## Bulk modulus, maximum zone-centre phonon frequency without LO shift and elastic constant C13 of crystals of space group P3m1

The table below covers 18 crystals of space group P3m1 and gives the bulk modulus, maximum zone-centre phonon frequency without LO shift and elastic constant C13 of each. rVV10 calculations in the unnamed code supply every value. These results describe crystals that may or may not be made in practice, and some of them exist only on paper.

| crystal | bulk modulus (GPa) | max. phonon at Γ, no LO shift (cm⁻¹) | C13 (GPa) |
|---|---|---|---|
| SnBiBr | 30.1 | 124.93 | 20.3 |
| Sn3I5Br | 17.3 | 145.69 | 12.5 |
| Bi5SbTe7Se2 | 35.5 | 154.95 | 24.9 |
| ScGe2SbTe5 | 41.5 | 218.97 | 27.1 |
| Sc2GeSb2Te7 | 37.2 | 227.83 | 23.2 |
| Ga3InTe4 | 25.9 | 259.31 | 12.8 |
| PtTeO | 98.1 | 285.49 | 69.6 |
| TiSnSe2S2 | 37.1 | 318.92 | 15.2 |
| ZrTiSe2S2 | 36.9 | 320.87 | 13.4 |
| V2TeSe2S | 38.4 | 327.30 | 19.2 |
| TiSnSeS3 | 37.2 | 343.16 | 13.5 |
| Re4Te5S3 | 39.4 | 349.34 | 29.9 |
| W4Te3Se3S2 | 48.3 | 375.83 | 13.6 |
| Mo4Te3Se3S2 | 46.8 | 391.35 | 14.3 |
| VW3Se2S6 | 56.0 | 408.60 | 12.8 |
| ZnGe2SnO5 | 51.0 | 535.12 | 20.7 |
| HfZnGe2O5 | 51.3 | 541.59 | 18.9 |
| W2MoO6 | 109.8 | 697.18 | 15.3 |

The bulk modulus and the maximum zone-centre phonon frequency without LO shift tend to rise together: a higher bulk modulus usually comes with a higher maximum zone-centre phonon frequency without LO shift. Compare ScGe2SbTe5 with ZrTiSe2S2: ScGe2SbTe5 has a higher bulk modulus (41.5 GPa against 36.9 GPa), and still its maximum zone-centre phonon frequency without LO shift is lower (218.97 cm⁻¹ against 320.87 cm⁻¹). The 4 crystals that contain oxygen have a mean maximum zone-centre phonon frequency without LO shift of 514.85 cm⁻¹. The others average 283.36 cm⁻¹.